## Calculated electron affinity, ionisation energy and minimum direct gap for films with (100) faces

For this table I ran SIESTA with LDA on 13 films with (100) faces and took their electron affinity, ionisation energy and minimum direct gap from the output. All structures had been relaxed with PBE first, and I used them as they were.

```
crystal          crystal structure    film  electron affinity (eV)  ionisation energy (eV)  minimum direct gap (eV)
SnO2(100)                 P4_2/nmc  10.8 Å                    6.77                   6.993                    0.388
GaIn2N3(100)                Cmc2_1  15.6 Å                    4.97                   5.441                    0.479
Al2GaInN4(100)                 I-4  11.5 Å                    4.53                   4.938                    0.583
NaAg4Br5(100)                 C2/m  12.0 Å                    5.43                   6.215                    0.796
ZnHg2Te2Se(100)              I-4m2   9.0 Å                    4.53                   5.378                    0.846
MgGeN2(100)                 Pna2_1  13.9 Å                    3.65                   4.937                    1.331
In5Sb2As3(100)                Imm2   4.5 Å                    3.84                   5.148                    1.464
GaAlAs2(100)                Pmn2_1   8.1 Å                    3.94                   5.505                    1.730
Li3PSe2S2(100)             P-42_1m  12.3 Å                    3.93                   5.900                    1.966
TiWO5(100)                  Pmn2_1   5.7 Å                    5.57                   7.269                    2.352
Zn4CdS5(100)                 I-4m2   3.9 Å                    3.56                   6.206                    2.647
CaZrO3(100)                   Pnma   5.8 Å                    1.95                   5.600                    3.707
YClO(100)                   P4/nmm   9.8 Å                    1.70                   6.051                    4.562
```

As far as I can see, electron affinity tends to drop as minimum direct gap rises in this set. TiWO5(100) and MgGeN2(100) don't fit the trend. Although TiWO5(100) has the larger minimum direct gap (2.352 eV versus 1.331 eV), its electron affinity is larger: 5.57 eV against 3.65 eV. Of all the crystals here, YClO(100) has the largest minimum direct gap, 4.562 eV, and SnO2(100) the smallest minimum direct gap, 0.388 eV.